## Calculated band gap and density of crystals of space group R32

The table below lists the band gap and density of 8 crystals of space group R32, all calculated with PBE in CP2K 2026.2.

| crystal | band gap (eV) | density (g/cm³) |
|---|---|---|
| Lu2YScO6 | 3.056 | 6.89 |
| SnO2 | 1.900 | 3.08 |
| CaZrS3 | 1.501 | 3.12 |
| GaInTe3 | 0.000 | 5.97 |
| Cr3Mo3Sn2 | 0.000 | 9.10 |
| Au5Sn | 0.000 | 16.10 |
| Cr3Mo3Si2 | 0.000 | 7.84 |
| Cr3Mo3Ge2 | 0.000 | 8.84 |

The density ranges from 3.08 g/cm³ for SnO2 to 16.10 g/cm³ for Au5Sn. As a rule, though not always, a crystal with a higher density has a smaller band gap. Lu2YScO6 and CaZrS3 go against this trend. Lu2YScO6 has the higher density of the two (6.89 g/cm³ against 3.12 g/cm³), yet its band gap, 3.056 eV, is larger than that of CaZrS3, 1.501 eV. The series Cr3Mo3Si2 7.84 g/cm³, Cr3Mo3Ge2 8.84 g/cm³, Cr3Mo3Sn2 9.10 g/cm³ replaces a single element by the next one down its group, and each step raises the density. Band gaps calculated with PBE are usually smaller than measured ones.